Calculated values of formation energies follow for 11 crystals of space group Pmn2_1. Method: MACE-MPA-0. Program: MACE. The calculations do not give the mean atomic mass. The formula fixes it. Not every crystal here is known to be possible to make. Some exist only on paper. Calculations of this kind do not settle that.

```
crystal     mean atomic mass (u)  formation energy (eV/atom)
Sc2HfPbO6                  57.16                     -3.1287
HfGeO4                     52.52                     -2.6420
Ti2Ni2SiGe                 52.31                     -0.7641
Mn2AsP                     53.94                     -0.4791
Ti2CoAuGe2                 82.82                     -0.4693
Co2W2BP                    87.89                     -0.4525
TiCoSiGe                   51.88                     -0.3916
V2CoRhGe2                  68.16                     -0.3445
CoNiB2                     34.81                     -0.3085
CoAgSn2                   101.06                      0.0942
SnGeSiC                    57.86                      0.1872
```

The formation energy of SnGeSiC is the highest in the set (0.1872 eV/atom). The formation energy of Sc2HfPbO6 is the lowest (-3.1287 eV/atom). No clear link between the formation energy and the mean atomic mass appears in these results.